For 10 crystals that contain bismuth, the table gives density and volume per atom as calculated with PBE in the unnamed plane-wave code.

| crystal | structure | density (g/cm³) | volume per atom (Å³) |
|---|---|---|---|
| BiTe3 | P4mm | 4.5 | 55.1 |
| BiBr2 | P4_2/nmc | 5.1 | 39.9 |
| Bi2Se3 | P4/mmm | 5.8 | 37.3 |
| In3BiSb2 | P3m1 | 5.8 | 37.7 |
| Si2BiTe2 | P6/mmm | 6.3 | 27.2 |
| BiC2 | P6/mmm | 6.5 | 19.9 |
| GaBi2O3 | P-4m2 | 8.0 | 18.5 |
| B2Bi3 | R-3m | 9.7 | 22.2 |
| YbBi | CsCl type | 10.1 | 31.5 |
| ReBi2 | Pnnm | 13.1 | 25.6 |

The density is highest for ReBi2 and lowest for BiTe3, at 13.1 g/cm³ and 4.5 g/cm³. A larger volume per atom tends to go with a lower density.

Against this tendency, YbBi has a larger volume per atom than BiC2 (31.5 Å³ against 19.9 Å³) and yet a higher density (10.1 g/cm³ against 6.5 g/cm³). The higher density of YbBi compared with BiC2 comes from its mean atomic mass, 191.0 u against 77.7 u. This more than offsets its larger volume per atom. One more counterexample is given by ReBi2 and GaBi2O3. The volume per atom of ReBi2, 25.6 Å³, is larger than the 18.5 Å³ of GaBi2O3, yet the density of ReBi2, 13.1 g/cm³, is higher than the 8.0 g/cm³ of GaBi2O3. ReBi2 takes up more room per atom than GaBi2O3 and is still denser. Its atoms weigh 201.4 u on average, those of GaBi2O3 only 89.3 u, and this difference in mass decides the density.